Calculated values of the bulk modulus, transverse speed of sound, Young's modulus and longitudinal speed of sound are reported here for 12 crystals of three elements. All calculations used MACE-MPA-0 as implemented in MACE.

| crystal | bulk modulus (GPa) | transverse speed of sound (km/s) | Young's modulus (GPa) | longitudinal speed of sound (km/s) |
|---|---|---|---|---|
| GaIn6As7 (R3) | 53.40 | 2.0 | 57.32 | 3.951 |
| Al4As3P (Pmm2) | 87.63 | 3.4 | 98.54 | 6.429 |
| Nb2AsP (Cc) | 196.83 | 3.7 | 261.54 | 6.729 |
| Na2SnBi5 (I4/mmm) | 38.85 | 1.2 | 33.90 | 2.580 |
| Pd4Te7Se (R3) | 57.12 | 1.7 | 59.26 | 3.315 |
| IrSnO4 (I4_1md) | 191.43 | 2.9 | 196.53 | 5.776 |
| TaGaO4 (I4_1/amd) | 232.67 | 3.3 | 218.43 | 6.661 |
| Fe3Ni8Pt (Pmmm) | 214.75 | 3.2 | 265.04 | 5.959 |
| AlFeCo2 (Heusler) | 218.23 | 3.7 | 260.00 | 7.024 |
| CaZn6O7 (Imm2) | 114.67 | 2.6 | 91.23 | 5.680 |
| MgGa2O4 (R3m) | 159.18 | 3.8 | 193.10 | 7.135 |
| Sn2SO3 (R-3m) | 64.06 | 2.6 | 86.43 | 4.609 |

The Young's modulus ranges from 33.90 GPa for Na2SnBi5 to 265.04 GPa for Fe3Ni8Pt. As a rule, though not without exception, the crystals with a higher bulk modulus also show a higher Young's modulus. TaGaO4 and Nb2AsP run against this tendency. The bulk modulus of TaGaO4 is higher (232.67 GPa against 196.83 GPa), yet its Young's modulus is lower (218.43 GPa against 261.54 GPa).